Calculations with MACE-MPA-0 in MACE 0.3.16 give the formation energy, density and volume per atom for each of the 13 crystals that contain beryllium in the table.

\begin{tabular}{lrrr}
\hline
crystal & formation energy (eV/atom) & density (g/cm³) & volume per atom (Å³) \\
\hline
Be4GaRe (F-43m) & -0.07 & 8.29 & 9.747 \\
Zn3BeTe4 (Cc) & -0.45 & 5.31 & 27.996 \\
ZnBe3Cd2Te3Se3 (P31m) & -0.53 & 5.14 & 25.222 \\
Be3InSb2P (P-6m2) & 0.08 & 4.98 & 19.828 \\
Be2HgS3 (P6\_3mc) & -0.62 & 4.86 & 17.945 \\
Be2CdHgS4 (P3m1) & -0.57 & 4.74 & 20.096 \\
ZnBeO2 (I-42d) & -2.19 & 4.73 & 9.335 \\
ZnBeO2 (Pmn2\_1) & -2.13 & 4.70 & 9.394 \\
Be4TeO7 (F-43m) & -2.33 & 4.07 & 9.368 \\
Zn2BeSeS2 (Imm2) & -0.83 & 4.07 & 19.239 \\
BeAl2O4 (Pnma) & -3.11 & 3.59 & 8.386 \\
MgBe2B2O6 (Pnnm) & -2.50 & 3.06 & 7.898 \\
BeSiCO (Amm2) & -1.01 & 2.89 & 9.359 \\
\hline
\end{tabular}

The density ranges from 2.89 g/cm³ for BeSiCO to 8.29 g/cm³ for Be4GaRe. The formation energy mostly follows the density: crystals with a higher density generally show a higher formation energy. Not every pair follows the tendency. Be4TeO7 has the higher density (4.07 g/cm³, compared with 2.89 g/cm³ for BeSiCO), yet its formation energy is lower (-2.33 eV/atom, compared with -1.01 eV/atom). Another case is ZnBeO2 (I-42d) against Zn2BeSeS2. With 4.73 g/cm³, ZnBeO2 (I-42d) has a higher density than Zn2BeSeS2, which has 4.07 g/cm³. Even so, the formation energy of ZnBeO2 (I-42d), -2.19 eV/atom, is lower than that of Zn2BeSeS2, -0.83 eV/atom. Compare Be2CdHgS4 and ZnBeO2 (I-42d). With a density of 4.74 g/cm³ and 4.73 g/cm³, they are almost alike in this respect, yet the formation energy is -0.57 eV/atom for Be2CdHgS4 and -2.19 eV/atom for ZnBeO2 (I-42d). The calculations say nothing about whether all of these crystals can be made. Some of them have so far only been described on paper.